Listed below are the work function and density of states near the Fermi level of 7 films with (11-20) faces that contain silicon. All values were obtained from HSE06 calculations in the unnamed code. Prior to these calculations, the crystal structures were relaxed with r2SCAN.

| crystal | crystal structure | film | work function (eV) | DOS within 0.2 eV of the Fermi level (states/eV per atom) |
|---|---|---|---|---|
| Si5C3(11-20) | P3m1 | 7.9 Å | 4.939 | 0.193 |
| NbWSi2C4(11-20) | P3m1 | 4.7 Å | 4.278 | 0.146 |
| LaAlSi2(11-20) | P-3m1 | 4.2 Å | 3.812 | 0.318 |
| Zr2TaSiC4(11-20) | P3m1 | 8.5 Å | 3.114 | 0.219 |
| Ti2CoNi2Si4(11-20) | P3m1 | 5.8 Å | 4.431 | 0.263 |
| SrPt2Si(11-20) | P6_222 | 4.1 Å | 3.092 | 0.276 |
| VSi2(11-20) | P6_222 | 9.8 Å | 4.398 | 0.362 |

In this set of crystals, the work function does not follow the density of states near the Fermi level in any clear way. The highest density of states near the Fermi level in the table is found for VSi2(11-20), with 0.362 states/eV per atom. The lowest density of states near the Fermi level is that of NbWSi2C4(11-20), with 0.146 states/eV per atom.